## Calculated maximum shift of a host atom and defect formation energy for point defects in crystals that contain phosphorus

For 10 point defects in crystals that contain phosphorus, maximum shift of a host atom and defect formation energy were computed with SevenNet-0, using SevenNet, and are collected below.

| crystal | crystal structure | defect | max. shift of a host atom (Å) | defect formation energy (eV) |
|---|---|---|---|---|
| Al2SbP | P-4m2 | Al-on-P antisite, cell of 32 atoms | 0.18 | 2.408 |
| GeP | – | P vacancy (site 3 of 3), sheet, cell of 35 atoms | 0.33 | 0.730 |
| In2AsP | R3m | In vacancy (next to 1 As and 3 P), cell of 27 atoms | 0.45 | 2.133 |
| AlB3P4 | P-43m | P interstitial, cell of 33 atoms | 1.91 | 2.148 |
| TaNb6P7 | P-6m2 | Nb vacancy (site 2 of 3), cell of 41 atoms | 0.08 | 2.331 |
| Al10Sb5As4P | P1 | Al vacancy (site 4 of 10), cell of 39 atoms | 0.36 | 1.526 |
| NbP | I4_1md | P-on-Nb antisite, cell of 36 atoms | 0.07 | 4.455 |
| LiPSe2 | Cc | P vacancy, +2.4% biaxial strain in the (100) plane, cell of 31 atoms | 1.32 | 0.527 |
| Al4As3P | Amm2 | Al vacancy (next to 2 As and 2 P), cell of 31 atoms | 0.29 | 2.759 |
| AlGa2P3 | I-4m2 | O interstitial, cell of 31 atoms | 0.40 | −1.407 |

Range of maximum shift of a host atom: from 0.07 Å for the P-on-Nb antisite in NbP up to 1.91 Å for the P interstitial in AlB3P4. Set side by side, defect formation energy and maximum shift of a host atom mostly run against each other, a higher defect formation energy going with a smaller maximum shift of a host atom. An exception is the P interstitial in AlB3P4 against the P vacancy in GeP. Its defect formation energy is higher (2.148 eV against 0.730 eV), yet its maximum shift of a host atom is larger (1.91 Å against 0.33 Å). Also off the trend are the Al vacancy in Al4As3P and the Nb vacancy in TaNb6P7. The defect formation energy of the Al vacancy in Al4As3P is higher (2.759 eV against 2.331 eV), while its maximum shift of a host atom is larger than that of the Nb vacancy in TaNb6P7 (0.29 Å against 0.08 Å). A pair worth recording: the In vacancy in In2AsP and the P interstitial in AlB3P4, nearly matched in defect formation energy (2.133 eV, 2.148 eV) but clearly apart in maximum shift of a host atom (0.45 Å, 1.91 Å). These are neutral defects, with energies given for exchange of atoms with the pure elements.